Crystals of three elements: band gaps

Calculations with VASP 6.6.1 at the G0W0@PBEsol level have now been completed for 10 crystals of three elements, and the table gives their band gaps. Before these calculations, all structures were relaxed with PBE. Only the mean atomic mass does not come from the calculations, since it follows directly from the formula.

| crystal | structure | band gap (eV) | mean atomic mass (u) |
|---|---|---|---|
| KBrO3 | R3m | 6.6 | 33.4 |
| La2TeO6 | R-3 | 5.7 | 55.7 |
| Mg2ZnO3 | Immm | 4.7 | 27.0 |
| Li3PS4 | I-42m | 4.6 | 22.5 |
| TiGeO3 | Amm2 | 3.7 | 33.7 |
| Cs2PtBr6 | Fm-3m | 3.5 | 104.5 |
| ScInO3 | P6_3/mmc | 3.4 | 41.6 |
| ZnSiN2 | R3m | 1.8 | 30.4 |
| GaB3P4 | P-43m | 1.0 | 28.3 |
| AlIn3N4 | P3m1 | 0.6 | 53.4 |

No clear connection between mean atomic mass and band gap appears in these results. On average, the band gap comes to 4.8 eV for the 5 crystals that contain oxygen, against 2.3 eV for the rest. The mean atomic mass of KBrO3 (33.4 u) is close to that of TiGeO3 (33.7 u), but the band gap is not: 6.6 eV compared with 3.7 eV. The largest band gap in the table belongs to KBrO3, at 6.6 eV, and the smallest to AlIn3N4, at 0.6 eV.